**Calculated work function and mean nearest-neighbour distance of films with (110) faces**

For 16 films with (110) faces, the work function and mean nearest-neighbour distance were calculated with PBEsol using GPAW. The results are given below.

| crystal | crystal structure | film | work function (eV) | mean nearest-neighbour distance (Å) |
|---|---|---|---|---|
| Ba3Sr(110) | Fm-3m | 3.4 Å | 2.4 | 4.1794 |
| WSi2(110) | – | 11 Å, W at the surface | 4.4 | 2.5371 |
| TaAl(110) | P4/mmm | 6.0 Å | 4.2 | 2.7866 |
| Li2InAg(110) | F-43m | 9.2 Å | 4.0 | 2.7358 |
| Fe3Si(110) | Fm-3m | 7.8 Å | 4.9 | 2.3938 |
| MnAlFe2(110) | Heusler | 7.9 Å | 4.8 | 2.3941 |
| LiIn(110) | CsCl type | 4.7 Å | 3.5 | 2.9629 |
| WMo(110) | CsCl type | 17.8 Å | 4.7 | 2.6823 |
| CuTe(110) | rock salt | 7.6 Å | 4.8 | 2.6089 |
| Ga4Pt(110) | Ccce | 5.0 Å | 4.4 | 2.5646 |
| NaBi(110) | P4/mmm | 14.4 Å | 3.2 | 3.2640 |
| AlSn2As3(110) | – | 12 Å, Al at the surface | 4.6 | 2.6540 |
| Li(110) | fcc | 6.1 Å | 3.0 | 2.9960 |
| Al3Ag2(110) | – | 7 Å, Ag at the surface | 4.5 | 2.6931 |
| Al3Ir5W2(110) | – | 11 Å, W at the surface | 5.0 | 2.5787 |
| Al(110) | fcc | 8.5 Å | 3.9 | 2.7566 |

Crystals with a larger work function tend to have a smaller mean nearest-neighbour distance. The tendency does not hold for WMo(110) and WSi2(110). The work function of WMo(110) is larger, 4.7 eV against 4.4 eV, but its mean nearest-neighbour distance, 2.6823 Å, is larger than that of WSi2(110), 2.5371 Å. One more deviation occurs between AlSn2As3(110) and Ga4Pt(110). Despite the larger work function of AlSn2As3(110) (4.6 eV, compared with 4.4 eV for Ga4Pt(110)), its mean nearest-neighbour distance is larger: 2.6540 Å against 2.5646 Å.